The table lists volume per atom, effective hole mass, minimum optical phonon frequency and maximum zone-centre phonon frequency without LO shift for 7 crystals that contain selenium. All values were calculated with PBE in VASP 6.6.1.

```
crystal             volume per atom (Å³)  hole mass (mₑ)  min. optical phonon at Γ (cm⁻¹)  max. phonon at Γ, no LO shift (cm⁻¹)
LiYSeO (P3m1)                       19.2           0.605                             88.8                                 476.3
NbCu3Se4 (P-43m)                    23.5           0.649                             72.2                                 305.1
Ca2GaCuSe4 (I-42m)                  28.8           3.836                             50.6                                 230.7
Be2Cd2Te3Se (R3m)                   27.6           0.316                             29.6                                 504.3
Mg6TeSe5 (P3m1)                     28.1           0.524                             27.9                                 317.3
Zn4HgTeSe4 (Imm2)                   26.1           0.122                             26.2                                 212.9
CsReSe4 (I4_1/amd)                  40.9           0.725                            -25.3                                 325.7
```

Where the volume per atom is larger, the minimum optical phonon frequency is usually lower. The trend is not followed by Ca2GaCuSe4 and Zn4HgTeSe4. The volume per atom of Ca2GaCuSe4 is larger (28.8 Å³, against 26.1 Å³ for Zn4HgTeSe4), while the minimum optical phonon frequency of Ca2GaCuSe4, at 50.6 cm⁻¹, is higher than the 26.2 cm⁻¹ of Zn4HgTeSe4. At 40.9 Å³, the volume per atom of CsReSe4 is the largest in the table. The smallest is that of LiYSeO, at 19.2 Å³.

Imaginary phonon frequencies are entered as negative numbers. Where one appears, the structure is not stable in this form.